### Band gaps of crystals that contain aluminium

Using VASP, I obtained the band gaps of 13 crystals that contain aluminium at the PBE0 level. These calculated values are listed in the table. Before these calculations, I had relaxed all structures with r2SCAN. I obtained the mean atomic mass from the chemical formula alone, not from the calculations.

```
crystal,structure,mean atomic mass (u),band gap (eV)
SrTiAl2O6,R32,28.5,3.8
AlIn2Sb3,C222_1,103.7,1.5
ZrAl2PbO6,I-42m,44.8,3.8
AlCuS2,P6_3/mmc,38.7,3.2
AlP,zinc blende,29.0,3.0
Al3SbAs2,I-4m2,58.8,2.5
Al2SnPbO6,I-42m,47.6,2.2
AlInAsP,P3m1,61.9,2.3
Al4Sb3P,Pmm2,63.0,2.0
AlInAs2,R3m,72.9,1.9
Al3InSb4,P-43m,85.4,2.3
ScAl2GaO6,P-3m1,26.5,5.9
AlGa7In4As6P6,P1,67.1,1.9
```

The band gap ranges from 1.5 eV for AlIn2Sb3 to 5.9 eV for ScAl2GaO6. On the whole, the band gap falls as the mean atomic mass rises: where the mean atomic mass is higher, the band gap is mostly smaller. An exception is Al3InSb4: its mean atomic mass of 85.4 u is higher than that of Al4Sb3P (63.0 u), but its band gap is larger, 2.3 eV compared with 2.0 eV. The 4 crystals that contain oxygen have a mean band gap of 3.9 eV, compared with 2.3 eV for the remaining ones.